### Computed band gap and formation energy of crystals that contain bromine

Each row is one of 15 crystals that contain bromine. The columns give the band gap and formation energy. These are calculated values, obtained with rev-vdW-DF2 in Quantum ESPRESSO.

| crystal | structure | band gap (eV) | formation energy (eV/atom) |
|---|---|---|---|
| ScInPBr | P4mm | 0.000 | -0.813 |
| CdGe2Br6 | P-3m1 | 2.167 | -0.904 |
| Si4Sb3Br3 | P2_1/m | 0.000 | -0.044 |
| CdSnBr4 | C2/m | 2.136 | -1.026 |
| Al2PBr | P-6m2 | 0.000 | -0.288 |
| Ru2Br3Cl3 | Amm2 | 0.000 | -0.620 |
| WPBr | P-6m2 | 0.000 | 0.103 |
| Ge2BrN | Pmn2_1 | 0.915 | -0.183 |
| ZrHfBr5Cl | Cm | 0.000 | -1.668 |
| HfBr4 | P2/c | 3.044 | -1.673 |
| Zn2PBr | P-6m2 | 0.000 | 0.009 |
| CdSnI2Br2 | C2/m | 1.642 | -0.920 |
| Ga2PBr | P3m1 | 0.000 | -0.277 |
| AlTlBr4 | C2/m | 2.486 | -1.199 |
| SbTeBr | P-6m2 | 0.000 | 0.002 |

Sorting by band gap roughly reverses the order by formation energy. Crystals with a larger band gap mostly have a lower formation energy. The trend does not hold for Ge2BrN and ZrHfBr5Cl. Band gap: 0.915 eV for Ge2BrN, 0.000 eV for ZrHfBr5Cl. Formation energy: -0.183 eV/atom for Ge2BrN, -1.668 eV/atom for ZrHfBr5Cl. So Ge2BrN has the larger band gap, but its formation energy is higher.